**Computed mean nearest-neighbour distance and density for crystals that contain strontium**

We calculated the mean nearest-neighbour distance and density of 15 crystals that contain strontium with MACE-MPA-0, using MACE. The results are given in the table. The mean atomic mass needs no calculation. It follows from the formula.

| crystal | structure | mean nearest-neighbour distance (Å) | density (g/cm³) | mean atomic mass (u) |
|---|---|---|---|---|
| Ba3Sr2Bi3 | P-4m2 | 3.6128 | 5.79 | 152 |
| SrMg3 | P6_3/mmc | 3.2917 | 2.23 | 40 |
| SrSi | Cmcm | 2.8670 | 3.50 | 58 |
| SrFe2As2 | I4/mmm | 2.4983 | 6.43 | 70 |
| Sr6GaN5 | P6_3/mcm | 2.3700 | 4.33 | 55 |
| Ba2SrZr2SnO9 | Cmmm | 2.2599 | 5.99 | 54 |
| BaSrPdO3 | Imm2 | 2.2436 | 6.20 | 63 |
| Sr2TaBiO6 | P4/mmm | 2.2403 | 7.02 | 66 |
| SrZrO3 | Cmcm | 2.2196 | 5.23 | 45 |
| BaSrRuSnO6 | I-4 | 2.1745 | 6.53 | 54 |
| Sr4TaRhO8 | C2/m | 2.1473 | 6.16 | 54 |
| Sr3Ti2O7 | I4/mmm | 2.1320 | 4.90 | 39 |
| Sr2AlSbO6 | Fm-3m | 2.1114 | 5.73 | 42 |
| SrCaTiMnO6 | Pmmm | 2.0844 | 4.67 | 33 |
| SrLi8MgB4O12 | P2/m | 1.6384 | 2.51 | 15 |

Where the mean nearest-neighbour distance is larger, the mean atomic mass is usually higher too. Compare SrMg3 and Sr2TaBiO6. The mean nearest-neighbour distance is 3.2917 Å for SrMg3 and 2.2403 Å for Sr2TaBiO6. The mean atomic mass of SrMg3, 40 u, is nevertheless lower than that of Sr2TaBiO6, 66 u.